Table of lattice parameter b and shear modulus for crystals of space group P2/m that contain nitrogen

Below are the lattice parameter b and shear modulus of 8 crystals of space group P2/m that contain nitrogen. These were computed, not measured. We used PBEsol as run in VASP.

```
crystal    b (Å)  shear modulus (GPa)
YSc2AlN4    3.18                  138
YSc2InN4    3.28                  125
YSc2GaN4    3.20                  118
YScInN3     3.33                  108
Y2AlInN4    3.32                   90
YGa2InN4    3.24                   55
ScGaInBN4   3.41                   49
BaSrBrN     3.99                   23
```

The shear modulus ranged from 23 GPa for BaSrBrN to 138 GPa for YSc2AlN4. Lattice parameter b and shear modulus tended to move in opposite directions. A larger lattice parameter b usually came with a lower shear modulus. The tendency failed for YScInN3 and YGa2InN4. YScInN3 had a larger lattice parameter b (3.33 Å against 3.24 Å). But its shear modulus of 108 GPa was higher than the 55 GPa of YGa2InN4. Consider YSc2AlN4 138 GPa, YSc2GaN4 118 GPa, YSc2InN4 125 GPa. Only one element changed, moving down a group. The shear modulus rose at some steps and fell at others. Among the crystals that contain scandium, 5 in all, the shear modulus averaged 108 GPa. The remaining crystals averaged 56 GPa.